Calculated mean nearest-neighbour distance, surface energy and work function of films that contain oxygen

This table gives calculated mean nearest-neighbour distance, surface energy and work function for 10 films that contain oxygen. The method is PBEsol, and the program is VASP.

| crystal | crystal structure | film | mean nearest-neighbour distance (Å) | surface energy (J/m²) | work function (eV) |
|---|---|---|---|---|---|
| La2CuO4(100) | I4/mmm | 4.0 Å | 2.10 | 1.0 | 4.5 |
| ZrSnO4(001) | I4_1/amd | 6.9 Å | 2.02 | 2.0 | 6.7 |
| TaWO4(100) | Cmmm | 3.5 Å | 1.95 | 1.4 | 6.1 |
| WO2(100) | rutile | 7.4 Å | 1.94 | 1.9 | 6.1 |
| TiNbO4(010) | Cmmm | 13.5 Å | 1.94 | 0.6 | 4.4 |
| Si2As2O(010) | Cmc2_1 | 9.5 Å | 1.94 | 0.6 | 4.8 |
| LiTaO2(11-20) | P6_3/mmc | 4.3 Å | 1.92 | 2.4 | 3.2 |
| RuWO4(100) | Cmmm | 6.8 Å | 1.89 | 1.3 | 5.7 |
| Ta2CoO6(001) | P4_2/mnm | 9.0 Å | 1.88 | 2.2 | 5.4 |
| CoNiO2(11-20) | R-3m | 5.6 Å | 1.79 | 1.5 | 4.6 |

The mean nearest-neighbour distance does not follow the work function in any clear way within this set. Averaged over the 3 crystals that contain tungsten, the work function is 6.0 eV. For the remaining crystals it is 4.8 eV. The largest work function belongs to ZrSnO4(001) (6.7 eV), the smallest work function to LiTaO2(11-20) (3.2 eV).